Results for crystals with the Heusler structure, density and lattice parameter a

Below, the density and lattice parameter a of 16 crystals with the Heusler structure are shown. These values were obtained from r2SCAN+SOC calculations in the unnamed plane-wave code.

```
crystal  density (g/cm³)  a (Å)
TiRu2Si              8.7  5.960
TiZnRh2              9.6  6.045
TiZnIr2             14.7  6.081
AlRu2W              12.1  6.090
TiTaCu2             10.2  6.146
PtRu2W              16.4  6.173
TiZnPt2             14.0  6.204
InRu2W              13.4  6.283
ScRuGe2              7.7  6.323
TiZnAg2              8.5  6.358
TiTaMo2             10.8  6.374
Ta2GaMo             13.3  6.419
Ta2CdMo             13.4  6.564
Ta2HgMo             15.4  6.569
TiTaNb2              9.7  6.573
ScCd2Ru              8.5  6.626
```

A clear link between density and lattice parameter a is not seen here. At the top of the range in lattice parameter a stands ScCd2Ru, with 6.626 Å. At the bottom stands TiRu2Si, with 5.960 Å. If only the 4 crystals that contain molybdenum are taken, the mean lattice parameter a is 6.481 Å. For the others, the mean is 6.239 Å.